This table collects PBEsol results for the maximum atomic spin moment and mean nearest-neighbour distance of 7 crystals of space group Pm-3m. I performed the calculations with VASP 6.6.1.

\begin{tabular}{lrr}
\hline
crystal & max. spin moment of an atom (μB) & mean nearest-neighbour distance (Å) \\
\hline
Zr3CrN4 & 2.90 & 2.2420 \\
Ca3VO4 & 2.44 & 2.3185 \\
Fe4N & 2.94 & 2.0031 \\
Cr3PtN & 0.33 & 2.0539 \\
Fe3PdN & 2.50 & 2.0570 \\
Co4N & 1.90 & 1.9867 \\
GaFe3O & 1.79 & 2.0422 \\
\hline
\end{tabular}

I find no clear relation between the maximum atomic spin moment and the mean nearest-neighbour distance in this set. In terms of mean nearest-neighbour distance, Ca3VO4 (2.3185 Å) and Co4N (1.9867 Å) mark the two ends of the set.